### Crystals that contain nickel: calculated Debye temperature, Poisson's ratio, maximum zone-centre phonon frequency without LO shift and elastic constant C13

For 7 crystals that contain nickel I computed the Debye temperature, Poisson's ratio, maximum zone-centre phonon frequency without LO shift and elastic constant C13 with EAM. The calculations were carried out in LAMMPS, and the table summarizes the results.

| crystal | structure | elastic Debye temperature (K) | Poisson's ratio | max. phonon at Γ, no LO shift (cm⁻¹) | C13 (GPa) |
|---|---|---|---|---|---|
| Fe2Ni3Pt3 | P-4m2 | 276 | 0.38 | 261 | 177.37 |
| Ni2PdPt | I-4m2 | 283 | 0.38 | 243 | 181.96 |
| Co2NiPt | I4/mmm | 310 | 0.37 | 280 | 177.38 |
| Fe3Ni3Pt | R3m | 310 | 0.35 | 289 | 85.71 |
| Co3Ni3Pt2 | P-4m2 | 316 | 0.36 | 283 | 179.11 |
| CoNiPd | P3m1 | 342 | 0.34 | 263 | 104.68 |
| CoNi2Cu | P4mm | 431 | 0.30 | 312 | 135.05 |

The calculated Debye temperature is lowest for Fe2Ni3Pt3, with 276 K, and highest for CoNi2Cu, with 431 K. The Debye temperature and the Poisson's ratio broadly run against each other in this table. A higher Debye temperature usually comes with a lower Poisson's ratio. I find a departure from this tendency in Co3Ni3Pt2 and Fe3Ni3Pt. The Debye temperature is 316 K for Co3Ni3Pt2 and 310 K for Fe3Ni3Pt, so it is higher for Co3Ni3Pt2, yet the Poisson's ratio of Co3Ni3Pt2, 0.36, is higher than the 0.35 of Fe3Ni3Pt. I find a mean Debye temperature of 350 K for the 4 crystals that contain cobalt, and of 290 K for the rest.